**Crystals that contain phosphorus: minimum optical phonon frequency, band gap, density and maximum zone-centre phonon frequency without LO shift**

Calculated values of minimum optical phonon frequency, band gap, density and maximum zone-centre phonon frequency without LO shift are given for 11 crystals that contain phosphorus. The calculations used r2SCAN+D3(BJ) in the unnamed plane-wave code.

| crystal | structure | min. optical phonon at Γ (cm⁻¹) | band gap (eV) | density (g/cm³) | max. phonon at Γ, no LO shift (cm⁻¹) |
|---|---|---|---|---|---|
| PS2 | C2/m | -222.75 | 0.96 | 2.58 | 528.20 |
| Al4GaP5 | R3m | 67.82 | 1.82 | 2.73 | 487.70 |
| CdP2 | Pna2_1 | 56.88 | 1.62 | 4.20 | 470.70 |
| Al2AsP | R3m | 67.92 | 1.65 | 3.10 | 454.57 |
| CuAu2PS4 | I-4 | -32.99 | 0.63 | 6.66 | 452.54 |
| AlGa2In3P6 | P31m | 67.43 | 1.48 | 4.25 | 422.18 |
| Ga3AsP2 | P3m1 | 65.99 | 1.68 | 4.61 | 380.45 |
| Ga2InP3 | I-4m2 | 76.50 | 1.69 | 4.43 | 369.80 |
| Ga2AsP | R3m | 72.78 | 1.54 | 4.81 | 362.83 |
| In4AsP3 | Cm | 49.60 | 0.82 | 5.00 | 335.73 |
| Ca3Ag3Bi2P | P-6 | 50.68 | 0.00 | 7.00 | 244.63 |

Of all the entries, Al4GaP5 has the largest band gap, at 1.82 eV. The smallest band gap, 0.00 eV, is found for Ca3Ag3Bi2P. As a tendency, a larger band gap goes with a higher minimum optical phonon frequency. For PS2 and Ca3Ag3Bi2P the order is different: PS2 has the larger band gap (0.96 eV versus 0.00 eV), while its minimum optical phonon frequency (-222.75 cm⁻¹) is lower than that of Ca3Ag3Bi2P (50.68 cm⁻¹).

Negative entries in the phonon table denote imaginary frequencies, which indicate that the structure is not stable in this form.